### Distance to the site's neighbours and change in volume per atom in a set of point defects in crystals that contain sulfur

Below are the distance to the site's neighbours and change in volume per atom of 8 point defects in crystals that contain sulfur. All values were calculated with MACE-MPA-0 in MACE.

```
crystal  crystal structure                      defect  mean distance to neighbours (Å)  change in volume (%)
LiCSN               P6_3mc  Zn-doped, cell of 32 atoms                             1.94                -1.147
SrB4S7              Pmn2_1                    7.14% As                             2.05                 1.969
ZnS                 P6_3mc                     5.56% P                             2.30                 0.302
LiGaSeS             Pmn2_1  Zn-doped, cell of 32 atoms                             2.41                 0.184
MnS                   R-3m  Ga-doped, cell of 28 atoms                             2.61                 1.758
Hg2SeS                P3m1  Sb-doped, cell of 32 atoms                             2.79                 1.892
HfSn3S8               R-3m                    12.5% Cl                             2.83                 6.125
Cd3SeS2              P-3m1                      25% Bi                             3.16                 6.374
```

The distance to the site's neighbours ranges from 1.94 Å for Zn-doped LiCSN to 3.16 Å for Cd3SeS2 with 25% Bi. The distance to the site's neighbours and the change in volume per atom tend to rise together: a larger distance to the site's neighbours usually goes with a larger change in volume per atom.

The tendency does not hold for Zn-doped LiGaSeS and SrB4S7 with 7.14% As. Although the distance to the site's neighbours of Zn-doped LiGaSeS is larger (2.41 Å against 2.05 Å), its change in volume per atom is smaller (0.184 % against 1.969 %). For the 3 crystals that contain selenium, the mean distance to the site's neighbours comes to 2.79 Å. The remaining crystals have a mean of 2.35 Å. Although Sb-doped Hg2SeS and HfSn3S8 with 12.5% Cl are close in distance to the site's neighbours (2.79 Å against 2.83 Å), their changes in volume per atom are clearly apart: 1.892 % for Sb-doped Hg2SeS and 6.125 % for HfSn3S8 with 12.5% Cl.